The table below lists band gaps for 18 crystals of space group Pca2_1, calculated with r2SCAN in VASP. The average atomic mass column is taken from the chemical formula, not computed.

| crystal | mean atomic mass (u) | band gap (eV) |
|---|---|---|
| PdSnS | 85.7 | 0.3 |
| CoAsS | 55.3 | 1.1 |
| TiNbO4 | 34.1 | 0.0 |
| PdPtTe4 | 135.3 | 0.0 |
| ZrSe2 | 83.1 | 0.9 |
| TiSe2 | 68.6 | 0.3 |
| PdPtSe4 | 102.9 | 0.0 |
| ZrS2 | 51.8 | 1.3 |
| ZrO2 | 41.1 | 4.4 |
| HfSe2 | 112.1 | 1.1 |
| ScAlN2 | 25.0 | 2.1 |
| PdPtS4 | 71.6 | 0.0 |
| WMoC | 97.3 | 0.0 |
| InAlN2 | 42.5 | 2.0 |
| AlBN2 | 16.5 | 5.3 |
| BeSiN2 | 16.3 | 5.3 |
| GaAlN2 | 31.2 | 3.6 |
| CdHgS2 | 94.3 | 0.7 |

For ZrO2 4.4 eV, ZrS2 1.3 eV, ZrSe2 0.9 eV, where one element moves down its group, each step gives a smaller value of band gap. In most cases, the crystal with the larger band gap has the lower mean atomic mass.

Compare HfSe2 with TiNbO4: band gap 1.1 eV against 0.0 eV, so HfSe2 has the larger band gap. Its mean atomic mass, 112.1 u, is still higher than the 34.1 u of TiNbO4. For the 5 entries that contain nitrogen, the average band gap comes to 3.7 eV, and for the remainder to 0.8 eV.